### Debye temperature, Young's modulus, elastic constant C11 and Poisson's ratio in a set of crystals of two elements

The table below gives the Debye temperature, Young's modulus, elastic constant C11 and Poisson's ratio of 8 crystals of two elements, calculated with CHGNet 0.3.0 in the chgnet package.

| crystal | elastic Debye temperature (K) | Young's modulus (GPa) | C11 (GPa) | Poisson's ratio |
|---|---|---|---|---|
| IrSn2 (fluorite) | 81 | 14.3 | 128.1 | 0.48 |
| Na3As (P6_3/mmc) | 175 | 15.1 | 27.4 | 0.36 |
| MgTe (zinc blende) | 127 | 15.8 | 62.4 | 0.45 |
| SiO2 (P3_121) | 541 | 88.6 | 89.6 | 0.17 |
| HfCo2 (cubic Laves) | 236 | 94.5 | 215.3 | 0.41 |
| In2O3 (R-3c) | 343 | 110.0 | 203.3 | 0.34 |
| Be5Pt (F-43m) | 405 | 127.5 | 209.0 | 0.36 |
| Si3N4 (P6_3/m) | 822 | 239.2 | 315.2 | 0.29 |

There is a general tendency for the Young's modulus to be higher where the elastic constant C11 is higher, although the pattern is not strict. An exception is IrSn2 compared with MgTe: although the elastic constant C11 of IrSn2 is higher (128.1 GPa against 62.4 GPa), its Young's modulus is lower (14.3 GPa against 15.8 GPa). Of the crystals listed, Si3N4 has the highest elastic constant C11, at 315.2 GPa, and Na3As the lowest elastic constant C11, at 27.4 GPa.